# A survey of point defects in crystals that contain tin by calculated distance to the site's neighbours and change in volume per atom

In what follows, 9 point defects in crystals that contain tin are compared by their distance to the site's neighbours and change in volume per atom, all calculated with r2SCAN in the unnamed plane-wave code.

| crystal | crystal structure | defect | mean distance to neighbours (Å) | change in volume (%) |
|---|---|---|---|---|
| SnPb3O6 | R-3 | As-doped, cell of 40 atoms | 1.888 | −0.93 |
| GeSn | wurtzite | 25% P | 2.605 | −0.89 |
| In2AuSn2 | C222 | Li-doped, cell of 30 atoms | 2.873 | −0.03 |
| Sn3Pb3Se5S | P3m1 | Sb-doped, cell of 48 atoms | 2.909 | 0.21 |
| Nb3Sn | Pm-3n | Hf-doped, cell of 32 atoms | 3.110 | 0.61 |
| SiGe5Sn4 | Imm2 | 12.5% Sb | 2.666 | 0.90 |
| KSn2Cl5 | I4/mcm | Rb-doped, cell of 32 atoms | 3.465 | 1.15 |
| Sn2PbSe2S | P3m1 | 25% Bi | 2.946 | 1.48 |
| Sn4TeSe2S5 | Cm | Sb-doped, cell of 24 atoms | 2.937 | 2.36 |

The distance to the site's neighbours ranges from 1.888 Å for As-doped SnPb3O6 to 3.465 Å for Rb-doped KSn2Cl5. Crystals with a larger change in volume per atom mostly have a larger distance to the site's neighbours as well. Against this tendency, SiGe5Sn4 with 12.5% Sb has a larger change in volume per atom than Sb-doped Sn3Pb3Se5S (0.90 % against 0.21 %) but a smaller distance to the site's neighbours (2.666 Å against 2.909 Å). Another counterexample involves Sb-doped Sn4TeSe2S5 and Hf-doped Nb3Sn. The change in volume per atom of Sb-doped Sn4TeSe2S5 is larger, at 2.36 % against 0.61 % for Hf-doped Nb3Sn, whereas its distance to the site's neighbours, 2.937 Å, is smaller than that of Hf-doped Nb3Sn, 3.110 Å.